Computed ionisation energy, band gap and electron affinity across films with (11-20) faces

Below are the ionisation energy, band gap and electron affinity of 10 films with (11-20) faces. All values come from HSE06 calculations run in VASP. The crystal structures used here had been relaxed beforehand with PBE.

| crystal | crystal structure | film | ionisation energy (eV) | band gap (eV) | electron affinity (eV) |
|---|---|---|---|---|---|
| KCaCO3F(11-20) | P-6m2 | 10.3 Å | 6.980 | 5.535 | 1.445 |
| LuYSe2F2(11-20) | R-3m | 4.0 Å | 6.965 | 3.708 | 3.257 |
| AlP(11-20) | wurtzite | 7.8 Å | 6.352 | 2.670 | 3.682 |
| MgZnO2(11-20) | R-3m | 9.1 Å | 5.880 | 2.571 | 3.309 |
| AlGa2N3(11-20) | P3m1 | 4.8 Å | 6.191 | 2.426 | 3.765 |
| AlAs(11-20) | wurtzite | 8.1 Å | 5.968 | 2.416 | 3.552 |
| Ge(11-20) | P6_3/mmc | 8.1 Å, H-capped | 5.061 | 1.990 | 3.070 |
| SnPbTeS(11-20) | R3m | 8.8 Å | 4.896 | 1.452 | 3.443 |
| In2AsP(11-20) | R3m | 6.4 Å | 5.439 | 1.175 | 4.264 |
| In2BiSb(11-20) | R3m | 9.5 Å | 4.630 | 0.825 | 3.805 |

Ranked by ionisation energy, KCaCO3F(11-20) stands at the top with 6.980 eV and In2BiSb(11-20) at the bottom with 4.630 eV. Crystals with a higher ionisation energy mostly have a larger band gap as well, though not in every case. For AlGa2N3(11-20) and MgZnO2(11-20), things go the other way: AlGa2N3(11-20) leads in ionisation energy with 6.191 eV against 5.880 eV, but its band gap is smaller, at 2.426 eV compared with 2.571 eV.